For 10 crystals of space group R-3m that contain sulfur, density and mean nearest-neighbour distance were calculated with LDA using VASP. The results are listed below.

| crystal | density (g/cm³) | mean nearest-neighbour distance (Å) |
|---|---|---|
| Ni3Sn2S2 | 7.4 | 2.30 |
| Sn2SeS3 | 4.9 | 2.58 |
| CdHgS2 | 8.0 | 2.69 |
| Ge2SeS | 5.4 | 2.69 |
| Hg2SeS | 10.1 | 2.75 |
| NaGdS2 | 4.7 | 2.76 |
| Bi2S3 | 6.9 | 2.76 |
| SrCaS2 | 3.4 | 2.85 |
| Sn2SeS | 5.9 | 2.88 |
| Pb2SeS | 8.3 | 2.96 |

- At the top of the mean nearest-neighbour distance range is Pb2SeS with 2.96 Å. At the bottom is Ni3Sn2S2 with 2.30 Å.
- The data show no consistent pattern between density and mean nearest-neighbour distance.
- Replacing one element by the next heavier one in its group raises mean nearest-neighbour distance each time: Ge2SeS 2.69 Å, Sn2SeS 2.88 Å, Pb2SeS 2.96 Å.